### Computed density and volume per atom for a set of crystals of two elements

The density and volume per atom in this table belong to 10 crystals of two elements and result from calculations with PBEsol in CP2K 2026.2. The formula alone fixes the mean atomic mass, so this column does not come from the calculations.

| crystal | structure | mean atomic mass (u) | density (g/cm³) | volume per atom (Å³) |
|---|---|---|---|---|
| IrSi | P2_13 | 110.15 | 13.8 | 13.3 |
| Ti3Pt | Pm-3n | 84.67 | 9.1 | 15.5 |
| Mo2As3 | C2/m | 83.33 | 8.0 | 17.3 |
| HgTe | wurtzite | 164.09 | 7.6 | 35.6 |
| CdO | zinc blende | 64.20 | 6.5 | 16.4 |
| TiGa | P4/mmm | 58.80 | 6.4 | 15.2 |
| AgCl | rock salt | 71.66 | 5.8 | 20.6 |
| La2S3 | P-3m1 | 74.80 | 4.8 | 26.0 |
| VSi3 | Pm-3n | 33.80 | 4.2 | 13.3 |
| TiO2 | P6_222 | 26.62 | 2.2 | 19.8 |

Of all entries, IrSi shows the highest density (13.8 g/cm³) and TiO2 the lowest (2.2 g/cm³). In general, a higher mean atomic mass goes with a higher density in this table. HgTe and Ti3Pt go against the tendency. The mean atomic mass of HgTe is higher (164.09 u, compared with 84.67 u), and still its density is lower: 7.6 g/cm³ compared with 9.1 g/cm³. Although the atoms of HgTe are heavier, it is the less dense of the two, because they take up more room: 35.6 Å³ per atom against 15.5 Å³ for Ti3Pt.